This table covers 8 crystals of four elements. The columns give bulk modulus and elastic constant C13, calculated with PET-MAD-S 1.6 in UPET.

| crystal | bulk modulus (GPa) | C13 (GPa) |
|---|---|---|
| BaSrMg4Sb4 (P-3m1) | 37.45 | 20.4 |
| CdHgTeSe (P3m1) | 41.83 | 28.2 |
| Ba2CaWSe6 (I4/m) | 50.67 | 37.7 |
| Ba2ZrHfO6 (P4/mmm) | 157.45 | 74.5 |
| ZrTaNb2N4 (R3m) | 238.28 | 190.7 |
| Hf2NbMoN4 (P-6m2) | 243.56 | 97.3 |
| HfNb2WN4 (P-6m2) | 265.00 | 117.5 |
| Ta2WCN2 (P-6m2) | 277.42 | 122.0 |

Crystals with a higher elastic constant C13 mostly have a higher bulk modulus as well. Compare ZrTaNb2N4 and HfNb2WN4. For ZrTaNb2N4, the elastic constant C13 is 190.7 GPa, for HfNb2WN4 it is 117.5 GPa. So the elastic constant C13 of ZrTaNb2N4 is higher. But the bulk modulus of ZrTaNb2N4, 238.28 GPa, is lower than that of HfNb2WN4, 265.00 GPa.

The calculations say nothing about whether each crystal can be made. Some of them exist only on paper.